## Films that contain gold and their net spin moment per atom, density of states near the Fermi level and work function

We report the net spin moment per atom, density of states near the Fermi level and work function of 8 films that contain gold. The values were obtained from PBEsol calculations in GPAW 26.7.0.

| crystal | crystal structure | film | net moment per atom (μB) | DOS within 0.2 eV of the Fermi level (states/eV per atom) | work function (eV) |
|---|---|---|---|---|---|
| MnZn2Au(110) | P4/mmm | 7.8 Å | 0.802 | 0.58 | 4.66 |
| TiAg2Au(110) | P4/mmm | 4.8 Å | 0.350 | 0.75 | 4.34 |
| TiCu2Au(110) | P4/mmm | 8.9 Å | 0.086 | 0.88 | 4.55 |
| Fe2Au3(111) | – | 12 Å, Fe at the surface | 1.206 | 1.05 | 4.48 |
| Mn2AuIr(110) | P4/mmm | 7.9 Å | 1.939 | 1.15 | 4.77 |
| NiAu2(110) | – | 9 Å, Ni at the surface | 0.204 | 1.23 | 4.78 |
| TiAu2(001) | I4/mmm | 4.2 Å | 0.323 | 1.26 | 4.99 |
| Ni2AgAu(110) | – | 8 Å, Au at the surface | 0.190 | 1.42 | 5.25 |

A higher density of states near the Fermi level generally goes with a larger work function, although not in every case. Fe2Au3(111) and MnZn2Au(110) run against this tendency. Fe2Au3(111) has the higher density of states near the Fermi level of the two (1.05 states/eV per atom against 0.58 states/eV per atom), yet its work function is smaller (4.48 eV against 4.66 eV). The highest density of states near the Fermi level in the table belongs to Ni2AgAu(110), at 1.42 states/eV per atom, and the lowest density of states near the Fermi level to MnZn2Au(110), at 0.58 states/eV per atom.